Maximum gap near the Fermi level and distance to the site's neighbours computed for chlorine-doped crystals

The table below lists the maximum gap near the Fermi level and distance to the site's neighbours of 9 chlorine-doped crystals, calculated with LDA in the unnamed code.

| crystal | crystal structure | defect | max. gap near the Fermi level (eV) | mean distance to neighbours (Å) |
|---|---|---|---|---|
| ZnO | wurtzite | Cl-doped, cell of 36 atoms | 0.81 | 2.3537 |
| Li3PSeS3 | Cm | Cl-doped, cell of 64 atoms | 1.06 | 2.4093 |
| W2Se3S | P3m1 | Cl-doped, cell of 24 atoms | 0.41 | 2.4704 |
| In2O3 | Pbcn | Cl-doped, cell of 40 atoms | 0.93 | 2.4924 |
| Cs2Nb2I3Br3 | Amm2 | Cl-doped, cell of 30 atoms | 0.70 | 2.5729 |
| LaYO3 | P-3m1 | Cl-doped, cell of 30 atoms | 3.46 | 2.5915 |
| Y2O3 | R-3c | Cl-doped, cell of 30 atoms | 4.31 | 2.6756 |
| La2O3 | C2/m | Cl-doped, −2.4% biaxial strain in the (10-10) plane, cell of 40 atoms | 3.39 | 2.7236 |
| Be2Cd2HgTe5 | R3m | Cl-doped, cell of 30 atoms | 0.69 | 2.7904 |

The largest distance to the site's neighbours in the table is that of Cl-doped Be2Cd2HgTe5, at 2.7904 Å, whereas Cl-doped ZnO, at 2.3537 Å, has the smallest. No clear relation between the maximum gap near the Fermi level and the distance to the site's neighbours is apparent in these data.